Computed volume per atom, maximum atomic spin moment and formation energy for crystals that contain lutetium

The table lists the volume per atom, maximum atomic spin moment and formation energy of 11 crystals that contain lutetium, calculated with PBE in VASP. No calculation is needed for the mean atomic mass, which follows from the formula.

| crystal | structure | volume per atom (Å³) | mean atomic mass (u) | max. spin moment of an atom (μB) | formation energy (eV/atom) |
|---|---|---|---|---|---|
| Lu2Fe12P7 | P-6 | 11.8 | 58.90 | 1.3 | -0.741 |
| Lu3V2Si3 | Cmcm | 18.8 | 88.88 | 0.2 | -0.590 |
| Lu4Ga12Co | Im-3m | 18.0 | 93.85 | 0.0 | -0.502 |
| Lu2V3Cu9P7 | Pm | 13.6 | 61.50 | 1.2 | -0.478 |
| Lu5Mn2C7 | Cmmm | 12.8 | 76.34 | 0.8 | -0.348 |
| LuMn2Fe2Ge2 | P2_12_12 | 14.4 | 77.40 | 2.3 | -0.304 |
| LuGaFe6Ge5 | P-6m2 | 13.8 | 72.53 | 1.7 | -0.297 |
| LuMn2Ga2Ni | P-62m | 15.9 | 80.50 | 2.7 | -0.255 |
| LuMn6Al6 | Immm | 14.3 | 51.27 | 1.8 | -0.252 |
| LuMnGa2In2 | Cmcm | 21.0 | 99.83 | 3.3 | -0.112 |
| LuFe2Co2Pb2 | Pnnm | 18.2 | 116.99 | 2.5 | 0.189 |

Crystals with a larger maximum atomic spin moment tend to have a higher formation energy as well. The tendency does not hold for Lu2Fe12P7 and Lu4Ga12Co: the maximum atomic spin moment of Lu2Fe12P7 is larger (1.3 μB against 0.0 μB), but its formation energy, -0.741 eV/atom, is lower than that of Lu4Ga12Co, -0.502 eV/atom. At the extremes of formation energy stand LuFe2Co2Pb2 with 0.189 eV/atom and Lu2Fe12P7 with -0.741 eV/atom.